# Calculated minimum direct gap, formation energy and effective electron mass for crystals of space group Cm that contain sulfur

The following table covers 11 crystals of space group Cm that contain sulfur. It shows their calculated minimum direct gap, formation energy and effective electron mass, obtained with PBE+D3(BJ) in the unnamed plane-wave code.

```
crystal        minimum direct gap (eV)  formation energy (eV/atom)  electron mass (mₑ)
W4Te3S5                            1.0                       -0.60                 0.5
NbReMoS6                           1.0                       -1.01                 0.9
Ga6Se5S                            0.9                       -0.59                 0.1
Ga6TeSe3S2                         0.9                       -0.56                 0.1
Ga8Se7S                            0.9                       -0.58                 0.1
AlGa2In3Se3S3                      0.8                       -0.58                 0.2
Hf4PtSe2S8                         0.8                       -1.34                 0.9
Zr4Se3S5                           0.6                       -1.55                 0.5
Sn3Se5S                            0.6                       -0.40                 0.3
In4TeSeS2                          0.5                       -0.47                 0.1
TiSn3SeS7                          0.4                       -0.68                 0.8
```

Sn3Se5S has the highest formation energy in the table, -0.40 eV/atom. At the other end, Zr4Se3S5 has the lowest formation energy, -1.55 eV/atom. Compare the columns for effective electron mass and formation energy. Where the effective electron mass is larger, the formation energy is mostly lower. Not every pair fits. Compare Sn3Se5S (effective electron mass 0.3 mₑ, formation energy -0.40 eV/atom) with Ga6Se5S (effective electron mass 0.1 mₑ, formation energy -0.59 eV/atom). The effective electron mass is larger for Sn3Se5S, and yet the formation energy is higher.